Crystals of space group R-3m, elastic constant C12 and elastic constant C44

The following 11 crystals of space group R-3m are listed with their elastic constant C12 and elastic constant C44, as calculated in UPET with PET-OMAD-S.

\begin{tabular}{lrr}
\hline
crystal & C12 (GPa) & C44 (GPa) \\
\hline
TaNb4N5 & 215.30 & 212.30 \\
Ti3Nb2N5 & 157.33 & 194.21 \\
ZrTi4N5 & 144.57 & 191.66 \\
CdIr4 & 166.13 & 84.46 \\
CdPbSe2 & 40.99 & 28.97 \\
In2TeC & 60.94 & 24.44 \\
GaInSe2 & 37.39 & 22.60 \\
In2TeS & 43.17 & 20.87 \\
BaSiF6 & 38.10 & 18.21 \\
Mg2PI & 28.35 & 15.48 \\
AuSbS2 & 92.28 & 9.23 \\
\hline
\end{tabular}

Crystals with a higher elastic constant C44 mostly have a higher elastic constant C12 as well. Compare GaInSe2 and AuSbS2: elastic constant C44 22.60 GPa against 9.23 GPa, elastic constant C12 37.39 GPa against 92.28 GPa. Here the higher elastic constant C44 comes with an elastic constant C12 that is lower. The mean elastic constant C12 is 172.40 GPa among the 3 crystals that contain nitrogen and 63.42 GPa among the others.